For 18 crystals of space group Amm2, the minimum direct gap and effective hole mass were determined by calculation. The method was PBE and the code was CP2K. Structural relaxation was carried out beforehand at the r2SCAN level. Unlike the other columns, the mean atomic mass is determined by the formula and not by calculation. Calculations of this sort leave open whether every crystal here can be made, and some remain purely theoretical.

| crystal | minimum direct gap (eV) | hole mass (mₑ) | mean atomic mass (u) |
|---|---|---|---|
| AlGaIn6Se8 | 0.440 | 0.41 | 88.6 |
| Hf2SnPbO6 | 2.495 | 0.57 | 77.9 |
| Al4Sb3As | 0.481 | 0.20 | 68.5 |
| Ba2NbBiO6 | 0.880 | 0.27 | 67.3 |
| Zr2TiPb3O9 | 2.877 | 0.57 | 66.4 |
| CaHf2SnO6 | 3.348 | 1.56 | 61.2 |
| Zr3HfS8 | 0.945 | 0.39 | 59.1 |
| RbScHf2O6 | 3.607 | 1.77 | 58.3 |
| Sr2NbBiO6 | 3.427 | 1.50 | 57.3 |
| Sr2TiPbO6 | 1.873 | 1.30 | 52.6 |
| Ba3SrTi2O8 | 1.971 | 1.53 | 51.7 |
| ZrHfGe2O6 | 3.070 | 0.82 | 51.1 |
| NaLaZr2O6 | 3.684 | 1.46 | 44.0 |
| Ca2TiPbO6 | 1.757 | 1.26 | 43.1 |
| TaNb2AsO10 | 3.114 | 1.90 | 43.0 |
| ZrTiGe2O6 | 2.441 | 0.79 | 38.0 |
| BaCaTi2O6 | 2.397 | 1.23 | 36.9 |
| MgSiSnO5 | 2.682 | 2.74 | 31.4 |

A larger minimum direct gap is, for the most part, accompanied by a larger effective hole mass. ZrHfGe2O6 and Ba3SrTi2O8 run counter to this tendency. The minimum direct gap of ZrHfGe2O6 (3.070 eV) exceeds that of Ba3SrTi2O8 (1.971 eV), whereas the effective hole mass of ZrHfGe2O6 (0.82 mₑ) is smaller than that of Ba3SrTi2O8 (1.53 mₑ). The minimum direct gap of ZrHfGe2O6 (3.070 eV) is very close to that of TaNb2AsO10 (3.114 eV), whereas their effective hole masses are distinctly different, at 0.82 mₑ and 1.90 mₑ respectively.